**Crystals that contain silver: density, elastic constant C13 and shear modulus**

Below are 11 crystals that contain silver. For each, density, elastic constant C13 and shear modulus were calculated with SevenNet-l3i5, using SevenNet 0.13.0.

```
crystal    structure  density (g/cm³)  C13 (GPa)  shear modulus (GPa)
AgSbTeSe        P3m1             6.71         49                    6
CuAgCl2       P4/mmm             5.07         48                    7
RbIn6Ag4       P-6m2             7.16         34                    7
CuAgSn3         P3m1             7.47         50                    8
YAgSe2          P3m1             5.11         33                    9
AgAuSn2         P3m1             9.43         52                   12
AgAu2Pd        P-6m2            14.49        121                   29
Al2CoAg       P4/mmm             6.52        103                   33
Mn2Ag3Pd3       I4mm             9.67         92                   35
AgMo         WC type            10.18         94                   35
CoCuAgIr        P3m1            12.56         91                   62
```

CoCuAgIr has the highest shear modulus in the table, 62 GPa. The lowest shear modulus belongs to AgSbTeSe, with 6 GPa. Crystals with a higher elastic constant C13 mostly have a higher shear modulus as well. AgAu2Pd does not follow this. Its elastic constant C13 is higher than that of CoCuAgIr, 121 GPa against 91 GPa. Yet its shear modulus is lower: 29 GPa against 62 GPa. For Mn2Ag3Pd3 and CoCuAgIr, the elastic constant C13 is close: 92 GPa and 91 GPa. The shear modulus, however, is 35 GPa for Mn2Ag3Pd3 and 62 GPa for CoCuAgIr.